## Crystals that contain scandium: volume per atom and shear modulus

Consider 9 crystals that contain scandium. For each of them, volume per atom and shear modulus were calculated with MACE-MPA-0, using MACE, and the results are collected in the table.

| crystal | volume per atom (Å³) | shear modulus (GPa) |
|---|---|---|
| ScFe2BiO6 (R3) | 12.3 | 54.3 |
| ScAlBi2O6 (P4/mmm) | 12.4 | 86.8 |
| YSc4InN6 (P4mm) | 12.4 | 126.4 |
| ScTiInSiO7 (P1) | 13.0 | 52.0 |
| Y2ScIn2N5 (Immm) | 13.4 | 101.9 |
| ScFeAu2O4 (P-3m1) | 13.6 | 41.5 |
| Li2ScBiS4 (C2/m) | 20.0 | 22.0 |
| Sc2ZrAs2Se2 (Pmmm) | 22.6 | 46.2 |
| CaMg4Sc (F-43m) | 26.0 | 23.2 |

Of all entries, YSc4InN6 shows the highest shear modulus (126.4 GPa), while Li2ScBiS4 shows the lowest (22.0 GPa). Next, set shear modulus against volume per atom. On the whole, the crystals with a higher shear modulus are those with a smaller volume per atom. Compare Y2ScIn2N5 with ScFe2BiO6. With 101.9 GPa against 54.3 GPa, Y2ScIn2N5 has the higher shear modulus, and still its volume per atom is larger: 13.4 Å³ against 12.3 Å³. Among the crystals, 3 contain indium. Their mean shear modulus is 93.4 GPa, while that of the others is 45.7 GPa.